Calculated values of the minimum direct gap, mean nearest-neighbour distance and surface energy are reported for 16 films that contain silicon. VASP 6.6.1 was used throughout, with r2SCAN as the method.

```json
[
  {"crystal": "Cu2SiSeS2(010)", "crystal structure": "Imm2", "film": "16.5 Å", "minimum direct gap (eV)": 0.621, "mean nearest-neighbour distance (Å)": 2.19, "surface energy (J/m²)": 0.37},
  {"crystal": "Mg2Si(111)", "crystal structure": "antifluorite", "film": "14.6 Å", "minimum direct gap (eV)": 1.531, "mean nearest-neighbour distance (Å)": 2.71, "surface energy (J/m²)": 0.68},
  {"crystal": "AlSiP3(001)", "crystal structure": "Pnma", "film": "12.1 Å", "minimum direct gap (eV)": 0.884, "mean nearest-neighbour distance (Å)": 2.24, "surface energy (J/m²)": 0.75},
  {"crystal": "TiSiO4(100)", "crystal structure": "C2/m", "film": "8.9 Å", "minimum direct gap (eV)": 2.045, "mean nearest-neighbour distance (Å)": 1.78, "surface energy (J/m²)": 1.08},
  {"crystal": "SnSiO4(100)", "crystal structure": "P-42_1m", "film": "9.1 Å", "minimum direct gap (eV)": 2.667, "mean nearest-neighbour distance (Å)": 1.75, "surface energy (J/m²)": 1.10},
  {"crystal": "Y2Si2O7(010)", "crystal structure": "P2_1/c", "film": "5.4 Å", "minimum direct gap (eV)": 4.315, "mean nearest-neighbour distance (Å)": 1.73, "surface energy (J/m²)": 1.24},
  {"crystal": "SiO2(100)", "crystal structure": "rutile", "film": "8.4 Å", "minimum direct gap (eV)": 5.571, "mean nearest-neighbour distance (Å)": 1.73, "surface energy (J/m²)": 1.38},
  {"crystal": "HfSiO4(010)", "crystal structure": "Cmmm", "film": "16.4 Å", "minimum direct gap (eV)": 2.010, "mean nearest-neighbour distance (Å)": 1.84, "surface energy (J/m²)": 1.53},
  {"crystal": "CuSi2N3(110)", "crystal structure": "Cmc2_1", "film": "4.7 Å", "minimum direct gap (eV)": 3.083, "mean nearest-neighbour distance (Å)": 1.71, "surface energy (J/m²)": 1.67},
  {"crystal": "SiGeO4(010)", "crystal structure": "Pc", "film": "14.2 Å", "minimum direct gap (eV)": 3.566, "mean nearest-neighbour distance (Å)": 1.64, "surface energy (J/m²)": 1.67},
  {"crystal": "HfSiC2(11-20)", "crystal structure": "R3m", "film": "6.6 Å", "minimum direct gap (eV)": 1.111, "mean nearest-neighbour distance (Å)": 1.91, "surface energy (J/m²)": 1.69},
  {"crystal": "ZnSiN2(100)", "crystal structure": "Pna2_1", "film": "13.1 Å", "minimum direct gap (eV)": 2.485, "mean nearest-neighbour distance (Å)": 1.77, "surface energy (J/m²)": 2.16},
  {"crystal": "Ge2SiN4(010)", "crystal structure": "P2_1/m", "film": "6.0 Å", "minimum direct gap (eV)": 1.757, "mean nearest-neighbour distance (Å)": 1.72, "surface energy (J/m²)": 2.40},
  {"crystal": "SiN2(001)", "crystal structure": "Pa-3", "film": "11.1 Å", "minimum direct gap (eV)": 3.970, "mean nearest-neighbour distance (Å)": 1.60, "surface energy (J/m²)": 2.51},
  {"crystal": "Si2GeN4(010)", "crystal structure": "P2_1/m", "film": "7.4 Å", "minimum direct gap (eV)": 1.342, "mean nearest-neighbour distance (Å)": 1.70, "surface energy (J/m²)": 2.75},
  {"crystal": "Si3N4(0001)", "crystal structure": "P6_3/m", "film": "5.9 Å", "minimum direct gap (eV)": 2.781, "mean nearest-neighbour distance (Å)": 1.65, "surface energy (J/m²)": 2.93}
]
```

The minimum direct gap ranges from 0.621 eV for Cu2SiSeS2(010) to 5.571 eV for SiO2(100). A tendency for the minimum direct gap to be smaller in crystals whose mean nearest-neighbour distance is larger can be seen in the table. This tendency does not hold for SnSiO4(100) and Si2GeN4(010). Although SnSiO4(100) has the larger mean nearest-neighbour distance of the two (1.75 Å against 1.70 Å), its minimum direct gap, 2.667 eV, is larger than that of Si2GeN4(010), 1.342 eV. Likewise, SiO2(100) has a larger mean nearest-neighbour distance than Si3N4(0001) (1.73 Å and 1.65 Å, respectively), yet the minimum direct gap of SiO2(100) is larger (5.571 eV compared with 2.781 eV). When the crystals are grouped, the 6 that contain oxygen show a mean minimum direct gap of 3.362 eV, while the remainder show 1.957 eV.